# Crystals of four elements: maximum zone-centre phonon frequency without LO shift and formation energy

The maximum zone-centre phonon frequency without LO shift and formation energy listed here for 17 crystals of four elements are calculated values (PET-MAD-S 1.6, UPET).

<table>
<tr><th>crystal</th><th>structure</th><th>max. phonon at Γ, no LO shift (cm⁻¹)</th><th>formation energy (eV/atom)</th></tr>
<tr><td>InGe4Bi3Te10</td><td>Pm</td><td>167.0</td><td>-0.13</td></tr>
<tr><td>GaIn2AsP2</td><td>Cm</td><td>345.0</td><td>-0.40</td></tr>
<tr><td>Cd2HgSeS2</td><td>P3m1</td><td>285.9</td><td>-0.60</td></tr>
<tr><td>B4Sb2PN</td><td>R3m</td><td>957.9</td><td>0.39</td></tr>
<tr><td>Sc2AlIn2N5</td><td>Imm2</td><td>689.7</td><td>-1.06</td></tr>
<tr><td>Al2Ga5InP8</td><td>Cm</td><td>452.8</td><td>-0.54</td></tr>
<tr><td>ZrCdCu2Te4</td><td>Aem2</td><td>224.7</td><td>-0.40</td></tr>
<tr><td>Cs2LaTlCl6</td><td>Fm-3m</td><td>272.0</td><td>-2.26</td></tr>
<tr><td>CuBiNF</td><td>P3m1</td><td>626.2</td><td>-0.25</td></tr>
<tr><td>Na2Au2TeSe</td><td>P4mm</td><td>162.5</td><td>-0.51</td></tr>
<tr><td>AlInAu2S4</td><td>P222_1</td><td>466.0</td><td>-0.57</td></tr>
<tr><td>Zn4TeSe2S</td><td>Pm</td><td>281.6</td><td>-0.80</td></tr>
<tr><td>HfTiNbN3</td><td>Imm2</td><td>553.3</td><td>-1.69</td></tr>
<tr><td>GaIn2Sb2P</td><td>P3m1</td><td>303.2</td><td>-0.24</td></tr>
<tr><td>YSc2GaN4</td><td>I-4m2</td><td>598.1</td><td>-1.53</td></tr>
<tr><td>GaSb2As2P</td><td>I-4m2</td><td>230.9</td><td>0.25</td></tr>
<tr><td>CuAgB2H8</td><td>P3m1</td><td>2474.9</td><td>0.18</td></tr>
</table>

- The formation energy ranges from -2.26 eV/atom for Cs2LaTlCl6 to 0.39 eV/atom for B4Sb2PN.
- A plot of formation energy against maximum zone-centre phonon frequency without LO shift for these crystals would show scatter rather than a trend.
- If the table is split, the 3 crystals that contain antimony come to a mean formation energy of 0.13 eV/atom, the rest to -0.75 eV/atom.